**Data set: effective hole mass, effective electron mass and density of crystals of space group R3m**

Here we report the effective hole mass, effective electron mass and density for 10 crystals of space group R3m, all calculated with r2SCAN using the unnamed plane-wave code.

```
crystal      hole mass (mₑ)  electron mass (mₑ)  density (g/cm³)
MgZnSe2                0.38                 0.2              4.2
Zn5Cd2Te6S             0.32                 0.2              5.5
Al3Ga2AsP4             0.33                 0.3              3.3
ZnAlAsS                0.30                 0.2              3.9
ZnCd4Te3Se2            0.27                 0.1              5.6
ZnInTlO4               0.47                 0.1              7.8
MgCd4Te4Se             0.28                 0.1              5.3
InAlN2                 0.41                 0.2              5.5
Al4P3N                 0.41                 0.2              2.5
Cs4CdAsP               1.35                 0.3              3.8
```

A higher density generally goes with a smaller effective electron mass in this table. Compare Cs4CdAsP with Al4P3N: Cs4CdAsP has a higher density (3.8 g/cm³ against 2.5 g/cm³), and still its effective electron mass is larger (0.3 mₑ against 0.2 mₑ). With densities of 5.5 g/cm³ and 5.6 g/cm³, Zn5Cd2Te6S and ZnCd4Te3Se2 are almost alike in this respect. Their effective electron masses, 0.2 mₑ and 0.1 mₑ, are not. Averaged over the 3 crystals that contain phosphorus, the density comes to 3.2 g/cm³. The other crystals give a mean of 5.4 g/cm³. The density ranges from 2.5 g/cm³ for Al4P3N to 7.8 g/cm³ for ZnInTlO4.